All values in the following table come from BLYP calculations in VASP and give the maximum atomic spin moment and maximum gap near the Fermi level of 8 point defects in crystals that contain oxygen. The crystal structures used here had been relaxed beforehand with PBE.

```
crystal    crystal structure                        defect  max. spin moment of an atom (μB)  max. gap near the Fermi level (eV)
SnO2                    Pbcn    In-doped, cell of 24 atoms                             0.100                                1.05
SrTiO3                   R3m    Bi-doped, cell of 35 atoms                             0.189                                1.35
Y2Si2O7                 C2/m   Y vacancy, cell of 32 atoms                             0.302                                5.03
NaScO2                  R-3m  Sc vacancy, cell of 27 atoms                             0.312                                4.18
Ta2O5                   Cmmm                          5% N                             0.462                                1.32
TaNbO5                Pmc2_1                         10% N                             0.538                                1.30
GeO2                  P3_121     N-doped, cell of 27 atoms                             0.587                                1.54
Hf2SiGeO8                I-4    Ta-doped, cell of 24 atoms                             0.698                                3.59
```

Of all the crystals in the table, Ta-doped Hf2SiGeO8 has the largest maximum atomic spin moment at 0.698 μB, while In-doped SnO2 has the smallest at 0.100 μB. Knowing the maximum gap near the Fermi level of a crystal here does not tell you much about its maximum atomic spin moment, since the two are not related in any obvious way.